**Electron affinity, minimum direct gap and ionisation energy of films that contain silicon**

For each of 6 films that contain silicon, the table shows the electron affinity, minimum direct gap and ionisation energy. These are calculated values (AM05, SIESTA). The geometries used here had been relaxed with PBE first.

```
crystal,crystal structure,film,electron affinity (eV),minimum direct gap (eV),ionisation energy (eV)
SiC(10-10),P6_3mc,"8.1 Å, H-capped",2.3,2.7,4.940
Si2GeSn(11-20),P3m1,"8.2 Å, H-capped",3.2,1.5,4.538
Si2Ge(001),C2/c,"6.5 Å, H-capped",3.4,1.2,4.547
TiSi3C4(11-20),P3m1,7.8 Å,3.7,0.8,4.455
ZnSiO3(100),C2/m,5.9 Å,4.1,3.2,7.234
SiO2(110),I-4,12.5 Å,4.3,3.9,8.145
```

The range of minimum direct gap runs from 0.8 eV for TiSi3C4(11-20) up to 3.9 eV for SiO2(110). There is a clear tendency here. Where the minimum direct gap is larger, the ionisation energy is usually higher too. The tendency does not hold for Si2GeSn(11-20) and Si2Ge(001). With 1.5 eV, Si2GeSn(11-20) has a larger minimum direct gap than Si2Ge(001) (1.2 eV), while its ionisation energy, 4.538 eV, is lower than that of Si2Ge(001) (4.547 eV).